The following table gives calculated values for the volume per atom and formation energy of 9 crystals of space group R3m. The calculations were carried out in VASP with PBE+D3(BJ).

<table>
<tr><th>crystal</th><th>volume per atom (Å³)</th><th>formation energy (eV/atom)</th></tr>
<tr><td>CaMgPBr</td><td>23.73</td><td>-1.3842</td></tr>
<tr><td>Nb2TeSeS2</td><td>20.62</td><td>-0.9011</td></tr>
<tr><td>Sc2HgTe2Se2</td><td>30.09</td><td>-0.8102</td></tr>
<tr><td>TiTeSe</td><td>23.75</td><td>-0.7923</td></tr>
<tr><td>InTlSe3</td><td>25.18</td><td>-0.2934</td></tr>
<tr><td>Ni2TeS</td><td>16.57</td><td>-0.2310</td></tr>
<tr><td>InSb3Te4Se2</td><td>29.21</td><td>-0.2103</td></tr>
<tr><td>Hg2PCl</td><td>28.45</td><td>-0.1120</td></tr>
<tr><td>InBAsN</td><td>14.92</td><td>-0.1016</td></tr>
</table>

- Knowing the formation energy of a crystal in this table does not allow a reliable guess at its volume per atom.
- Of the crystals in the table, InBAsN has the highest formation energy, -0.1016 eV/atom, and CaMgPBr has the lowest, -1.3842 eV/atom.
- The 3 crystals that contain indium have a mean formation energy of -0.2018 eV/atom, while the others have a mean of -0.7051 eV/atom.